The change in volume per atom, distance to the site's neighbours and density of states near the Fermi level of 7 point defects in crystals that contain oxygen are tabulated below. I obtained them from calculations with r2SCAN+rVV10, carried out in the unnamed code.

```
crystal,crystal structure,defect,change in volume (%),mean distance to neighbours (Å),DOS within 0.4 eV of the Fermi level (states/eV per atom)
SnO,P4/nmm,"Br-doped, cell of 32 atoms",9.0,2.907,0.1
SrCu2O3,Cmmm,"N-doped, cell of 36 atoms",0.2,1.883,0.3
NaTiO2,R3m,"Pb-doped, cell of 28 atoms",8.4,2.412,0.3
Ti2O,CdI2 type,5.56% N,0.1,2.093,0.4
VO2,P4_2/mnm,"Mo-doped, cell of 24 atoms",2.8,1.926,0.4
IrO2,P4_2/mnm,"V-doped, cell of 24 atoms",-0.8,1.936,0.4
Sr2RuO4,I4/mmm,"Cl-doped, cell of 35 atoms",3.1,2.420,0.5
```

The change in volume per atom ranges from −0.8 % for V-doped IrO2 to 9.0 % for Br-doped SnO. I see a tendency for the distance to the site's neighbours to follow the change in volume per atom: where the change in volume per atom is larger, the distance to the site's neighbours is mostly larger too. An example against the trend: N-doped SrCu2O3 has a larger change in volume per atom than V-doped IrO2, 0.2 % compared with −0.8 %, and still a smaller distance to the site's neighbours, 1.883 Å compared with 1.936 Å.